This table collects elastic constant C11, elastic constant C13 and shear modulus for 20 crystals that contain tin, each calculated with GFN1-xTB in tblite.

| crystal | C11 (GPa) | C13 (GPa) | shear modulus (GPa) |
|---|---|---|---|
| Si3Sn (R-3m) | 129 | 52.7 | 33 |
| Si2Ge7Sn (R3m) | 109 | 43.4 | 30 |
| GeSnC12 (R3m) | 716 | 133.1 | 180 |
| Si3Ge2Sn5 (R3m) | 85 | 44.9 | 20 |
| SiSn5 (P-3m1) | 83 | 35.7 | 16 |
| Si6Ge9Sn (P3m1) | 116 | 41.4 | 31 |
| Si3SnC4 (P3m1) | 395 | 80.7 | 119 |
| Si3Sn (P-4m2) | 128 | 64.9 | 33 |
| Si3Sn (R3m) | 118 | 46.4 | 32 |
| Si3Ge3SnC (R3m) | 132 | 73.2 | 27 |
| Si5SnN8 (R-3m) | 450 | 119.0 | 174 |
| Si7GeSnC7 (P3m1) | 316 | 91.9 | 93 |
| SiSn (P6_3/mmc) | 94 | 48.5 | 21 |
| TiSi8SnC10 (R3m) | 383 | 88.3 | 110 |
| Si6Ge7Sn (R3) | 131 | 45.8 | 37 |
| Si4GeSnC4 (P3m1) | 276 | 84.0 | 82 |
| Ge3Sn4Pb (P3m1) | 81 | 45.0 | 16 |
| Si9Sn2C (P3) | 161 | 58.2 | 44 |
| Si9Sn (R3m) | 134 | 44.7 | 39 |
| Ge7Sn5 (P3) | 99 | 41.6 | 25 |

Elastic constant C13 ranges from 35.7 GPa for SiSn5 up to 133.1 GPa for GeSnC12. On the whole, elastic constant C13 follows elastic constant C11: where the elastic constant C11 is higher, the elastic constant C13 tends to be higher. Compare Si6Ge9Sn with Ge3Sn4Pb. Si6Ge9Sn has the higher elastic constant C11, 116 GPa against 81 GPa, and still its elastic constant C13 of 41.4 GPa is lower than the 45.0 GPa of Ge3Sn4Pb. Si9Sn and SiSn are another exception. Si9Sn has the higher elastic constant C11 (134 GPa against 94 GPa), yet its elastic constant C13 is lower, at 44.7 GPa compared with 48.5 GPa. For the 7 entries that contain carbon, the mean elastic constant C13 comes to 87.1 GPa, while the rest come to 51.8 GPa.